Listed below are the density, lattice parameter a and Poisson's ratio of 14 crystals of the CsCl type, as calculated in SevenNet with SevenNet-l3i5.

| crystal | density (g/cm³) | a (Å) | Poisson's ratio |
|---|---|---|---|
| SrCd | 4.9 | 4.079 | 0.239 |
| ScCd | 5.9 | 3.547 | 0.368 |
| LuAu | 14.0 | 3.533 | 0.397 |
| ScAg | 6.2 | 3.442 | 0.373 |
| PtSn | 13.5 | 3.380 | 0.495 |
| TaNb | 12.4 | 3.321 | 0.472 |
| HfCu | 11.9 | 3.235 | 0.385 |
| CoSn | 9.4 | 3.155 | 0.422 |
| TiRu | 8.4 | 3.084 | 0.372 |
| AlRu | 7.8 | 3.005 | 0.359 |
| LiPd | 7.0 | 3.002 | 0.354 |
| CoGe | 8.8 | 2.912 | 0.446 |
| AlCo | 6.1 | 2.854 | 0.295 |
| FeCo | 8.3 | 2.842 | 0.274 |

Among these crystals, the Poisson's ratio is highest for PtSn (0.495) and lowest for SrCd (0.239). On the whole, the Poisson's ratio is higher where the density is higher. The tendency does not hold for FeCo and ScCd. The density is 8.3 g/cm³ for FeCo and 5.9 g/cm³ for ScCd, but the Poisson's ratio of FeCo, 0.274, is lower than the 0.368 of ScCd.